Let us work through a set of 9 crystals with the rock-salt structure that contain carbon. Their volume per atom and density were calculated with the unnamed plane-wave code at the r2SCAN level and are listed below. The mean atomic mass is not a result of the calculations. It follows directly from the chemical formula.

| crystal | volume per atom (Å³) | density (g/cm³) | mean atomic mass (u) |
|---|---|---|---|
| SiC | 8.16 | 4.08 | 20.0 |
| TiC | 10.13 | 4.90 | 29.9 |
| LaC | 20.17 | 6.21 | 75.5 |
| ZrC | 13.08 | 6.55 | 51.6 |
| CoC | 7.91 | 7.45 | 35.5 |
| NbC | 11.25 | 7.74 | 52.5 |
| HfC | 12.49 | 12.66 | 95.3 |
| TaC | 11.11 | 14.42 | 96.5 |
| WC | 10.40 | 15.63 | 97.9 |

There is a clear tendency here: where the mean atomic mass is higher, the density is usually higher too. A departure from this is found for LaC and CoC. Although the mean atomic mass of LaC is higher (75.5 u versus 35.5 u), its density is lower (6.21 g/cm³ versus 7.45 g/cm³). With a volume per atom of 20.17 Å³ against 7.91 Å³ for CoC, the roomier structure of LaC makes it the less dense crystal, even though its atoms are heavier. If we sort by density, WC comes out on top with 15.63 g/cm³ and SiC ends up last with 4.08 g/cm³.